For 8 crystals that contain calcium, the table shows the volume per atom and band gap. These were obtained from PBEsol calculations in VASP.

| crystal | structure | volume per atom (Å³) | band gap (eV) |
|---|---|---|---|
| CaMgO2 | P4/mmm | 11.763 | 3.228 |
| SrCaHfIrO6 | I-4 | 12.444 | 0.000 |
| BaCaO4 | Cmmm | 14.216 | 2.408 |
| Ba2Ca2Cu3HgO8 | P4/mmm | 14.717 | 0.000 |
| CaPb3F8 | Pm-3m | 16.090 | 4.434 |
| BaSr3CaO5 | Cm | 17.034 | 2.487 |
| CaMnSeS | R3m | 20.681 | 0.000 |
| CaWS4 | I4_1/a | 23.357 | 0.798 |

For these crystals, the band gap and the volume per atom appear unrelated. The 5 crystals that contain oxygen have a mean volume per atom of 14.035 Å³. For the others, the mean is 20.043 Å³. At the top of the range in volume per atom stands CaWS4, with 23.357 Å³. At the bottom stands CaMgO2, with 11.763 Å³. With PBEsol, band gaps usually come out smaller than in measurement. These calculations do not show whether all of these crystals can be made. Some exist only on paper.